# Volume per atom, density and band gap of crystals that contain sulfur

We calculated the volume per atom, density and band gap of 8 crystals that contain sulfur with r2SCAN+D3(BJ). The calculations used the unnamed code. The table gives the results. The column for mean atomic mass is derived from the formula rather than calculated.

```
crystal            volume per atom (Å³)  mean atomic mass (u)  density (g/cm³)  band gap (eV)
TaS2 (R3m)                        19.41                 81.69              7.0          0.000
Re2Mo2SeS7 (P3m1)                 18.18                 72.31              6.6          0.000
Hf2Sn2SeS7 (P3m1)                 23.10                 74.82              5.4          1.049
La2S3 (P-3m1)                     26.44                 74.80              4.7          2.635
Ga8Se5S3 (P3m1)                   23.42                 65.55              4.6          1.541
Zr2Sn2SeS7 (P3m1)                 23.26                 60.27              4.3          1.021
Ti2Sn2SeS7 (P3m1)                 21.54                 53.05              4.1          0.257
ZrS2 (CdI2 type)                  22.73                 51.78              3.8          1.171
```

Consider Ti2Sn2SeS7 0.257 eV, Zr2Sn2SeS7 1.021 eV, Hf2Sn2SeS7 1.049 eV. Here one element is replaced by the next one down its group. Each step raises the band gap. A trend links the two properties. When the band gap is larger, the volume per atom is usually larger as well. Compare ZrS2 with Zr2Sn2SeS7. The band gap of ZrS2 is larger, at 1.171 eV against 1.021 eV. But its volume per atom is smaller, at 22.73 Å³ against 23.26 Å³.